## Calculated Fermi velocity and mean nearest-neighbour distance of crystals that contain titanium

The Fermi velocity and mean nearest-neighbour distance of 9 crystals that contain titanium were computed at the RPBE level with GPAW. The table below gives the results.

```
crystal   structure  mean Fermi velocity (×10⁵ m/s)  mean nearest-neighbour distance (Å)
TiInAs2        P3m1                            1.51                                2.579
TiCoNiMo      F-43m                            1.88                                2.588
TiAlCoMo      F-43m                            2.47                                2.683
TiAlAgRu      I-4m2                            3.27                                2.692
TiVC2        P4/mmm                            4.13                                2.129
TiW       CsCl type                            4.33                                2.770
TiN       rock salt                            6.87                                2.139
TiRu      CsCl type                            6.88                                2.685
HfTiN2       P4/mmm                            6.95                                2.222
```

The mean nearest-neighbour distance and the Fermi velocity showed no evident connection across these crystals. The highest Fermi velocity in the table belonged to HfTiN2 (6.95 ×10⁵ m/s), the lowest to TiInAs2 (1.51 ×10⁵ m/s).